Results for films with (010) faces that contain lead: band gap and mean nearest-neighbour distance

The table lists the band gap and mean nearest-neighbour distance of 11 films with (010) faces that contain lead, calculated with PBEsol in GPAW 26.7.0.

| crystal | crystal structure | film | band gap (eV) | mean nearest-neighbour distance (Å) |
|---|---|---|---|---|
| CdPbO2(010) | P2_1/m | 4.0 Å | 2.25 | 2.03 |
| Si2Ge3Pb(010) | Imm2 | 18.4 Å | 0.00 | 2.46 |
| Si3Ge3Sn2Pb4(010) | – | 8 Å, Pb at the surface | 0.00 | 2.62 |
| Si3GeSn6Pb2(010) | – | 8 Å, Pb at the surface | 0.00 | 2.68 |
| SnPb2S3(010) | Immm | 8.8 Å | 0.54 | 2.82 |
| CsPbBr3(010) | Pnma | 4.5 Å | 3.78 | 2.92 |
| Pb2TeS(010) | – | 8 Å, S at the surface | 0.50 | 2.94 |
| Pb2TeSe(010) | – | 8 Å, Se at the surface | 0.44 | 3.00 |
| PbTe(010) | NiAs type | 7.7 Å | 0.50 | 3.06 |
| CsPbI3(010) | Pnma | 4.8 Å | 3.12 | 3.13 |
| InPb(010) | – | 10 Å, In at the surface | 0.00 | 3.23 |

No clear relation between the mean nearest-neighbour distance and the band gap is found in this table. Nearly equal values of the mean nearest-neighbour distance are found for CsPbBr3(010) and Pb2TeS(010) (2.92 Å, 2.94 Å), but the band gap is clearly different (3.78 eV against 0.50 eV). Of the crystals listed, InPb(010) has the largest mean nearest-neighbour distance, at 3.23 Å, and CdPbO2(010) the smallest, at 2.03 Å.